**Films that contain nitrogen: ionisation energy and mean nearest-neighbour distance**

Below are the ionisation energy and mean nearest-neighbour distance of 16 films that contain nitrogen. All values were calculated with PBEsol using VASP.

| crystal | crystal structure | film | ionisation energy (eV) | mean nearest-neighbour distance (Å) |
|---|---|---|---|---|
| BN(110) | zinc blende | 7.7 Å | 6.621 | 1.510 |
| SiGeN2O(010) | Cc | 5.6 Å | 6.400 | 1.676 |
| Si2GeN4(010) | P2_1/m | 5.9 Å | 6.248 | 1.692 |
| Si4PN3O2(110) | – | 9 Å, P at the surface | 5.817 | 1.708 |
| AlN(10-10) | wurtzite | 10.8 Å | 5.724 | 1.840 |
| Al2GaN3(010) | Imm2 | 18.7 Å | 5.678 | 1.879 |
| Al2In2AsN3(010) | Cm | 8.8 Å | 5.024 | 2.001 |
| B2PN(11-20) | – | 7 Å, P at the surface | 5.018 | 1.631 |
| CaMgC2N4(010) | C2/m | 6.9 Å | 5.008 | 1.481 |
| GaBSbN(11-20) | P3m1 | 3.4 Å | 4.758 | 1.728 |
| Al4Ga3In2N9(010) | – | 14 Å, In at the surface | 4.586 | 1.922 |
| ScGaN2(11-20) | P3m1 | 5.0 Å | 4.473 | 1.929 |
| Sc3In2N5(110) | I4/mmm | 6.8 Å | 4.136 | 2.210 |
| Sc2InN3(001) | – | 10 Å, Sc at the surface | 3.792 | 2.140 |
| TiAlN2(11-20) | P3m1 | 6.3 Å | 3.554 | 1.862 |
| NbN(110) | I4_1md | 7.1 Å | 2.822 | 2.124 |

Of the crystals in the table, BN(110) has the highest ionisation energy, at 6.621 eV, and NbN(110) the lowest, at 2.822 eV. As a rough rule here, the higher the ionisation energy, the smaller the mean nearest-neighbour distance. Compare Si4PN3O2(110) with CaMgC2N4(010). The ionisation energy is higher for Si4PN3O2(110) (5.817 eV against 5.008 eV), but the mean nearest-neighbour distance of Si4PN3O2(110) is larger (1.708 Å against 1.481 Å). Compare Al2In2AsN3(010) and CaMgC2N4(010). Their ionisation energy values, 5.024 eV and 5.008 eV, are nearly equal, whereas their mean nearest-neighbour distance values, 2.001 Å and 1.481 Å, are clearly apart.